### The volume per atom and density of crystals of space group R3m from calculation

This table holds calculated volume per atom and density for 13 crystals of space group R3m. The calculations used GFN1-xTB and were run in tblite 0.8.0. The mean atomic mass column is derived from the formulas, not from the calculations. Not all of these crystals are known to be makeable, and some exist only on paper. Calculations like these do not settle that.

```
crystal,volume per atom (Å³),mean atomic mass (u),density (g/cm³)
AlIn2As2P5,22.0,56,4.244
Si2Ge2PbC5,12.8,47,6.100
B5P4N,10.8,19,2.955
GaB4As2N3,10.2,30,4.944
InBi3Te3,30.4,161,8.790
Si2Ge7Sn,24.6,68,4.621
Ga3AlAs4,23.4,67,4.746
Al8AsP7,21.5,32,2.452
Al2In2SbAs3,25.2,79,5.200
In8As5P3,27.5,87,5.239
Al3GaBAs5,20.8,54,4.284
NbSi7C8,11.6,24,3.451
Ga3BiO7,13.1,48,6.092
```

Crystals with a higher mean atomic mass mostly have a larger volume per atom as well. Against this trend, Ga3BiO7 has a volume per atom of 13.1 Å³, which is smaller than the 21.5 Å³ of Al8AsP7, although its mean atomic mass of 48 u is higher than the 32 u of Al8AsP7. Crystals that contain indium (4 of them) average 26.3 Å³ in volume per atom, while the others average 16.5 Å³. In this set, InBi3Te3 has the largest volume per atom and GaB4As2N3 the smallest volume per atom, with values of 30.4 Å³ and 10.2 Å³.